**Crystals of space group P-3m1 that contain arsenic: elastic constant C11, lattice parameter a, longitudinal speed of sound and transverse speed of sound**

For 10 crystals of space group P-3m1 that contain arsenic we ran PET-OMAD-S calculations in UPET 0.3.1. The table shows the resulting elastic constant C11, lattice parameter a, longitudinal speed of sound and transverse speed of sound.

| crystal | C11 (GPa) | a (Å) | longitudinal speed of sound (km/s) | transverse speed of sound (km/s) |
|---|---|---|---|---|
| Al3AsP2 | 155 | 3.5829 | 6.6 | 3.56 |
| CaBe2As2 | 153 | 3.8479 | 5.8 | 3.44 |
| CaMg2As2 | 103 | 4.3348 | 5.3 | 3.23 |
| SrMg2As2 | 96 | 4.3968 | 4.9 | 3.02 |
| BaMg2As2 | 88 | 4.4651 | 4.6 | 2.78 |
| CaZn2As2 | 129 | 4.1243 | 4.6 | 2.60 |
| SrZn2As2 | 116 | 4.1873 | 4.3 | 2.49 |
| CaCd2As2 | 107 | 4.3761 | 4.0 | 2.25 |
| SrCd2As2 | 101 | 4.4380 | 3.8 | 2.16 |
| SrHg2As2 | 95 | 4.4898 | 3.0 | 1.48 |

The highest elastic constant C11 in the table belongs to Al3AsP2 (155 GPa). The lowest elastic constant C11 belongs to BaMg2As2 (88 GPa). If you compare pairs of crystals, the one with the higher elastic constant C11 mostly has the smaller lattice parameter a. Compare CaCd2As2 with CaMg2As2: CaCd2As2 has a higher elastic constant C11 (107 GPa versus 103 GPa), and still its lattice parameter a of 4.3761 Å is larger than the 4.3348 Å of CaMg2As2. Taking only the 3 crystals that contain magnesium, the mean elastic constant C11 comes to 96 GPa. The rest of the table gives 122 GPa. Here is a clean group trend in elastic constant C11, decreasing at every step: SrZn2As2 116 GPa, SrCd2As2 101 GPa, SrHg2As2 95 GPa.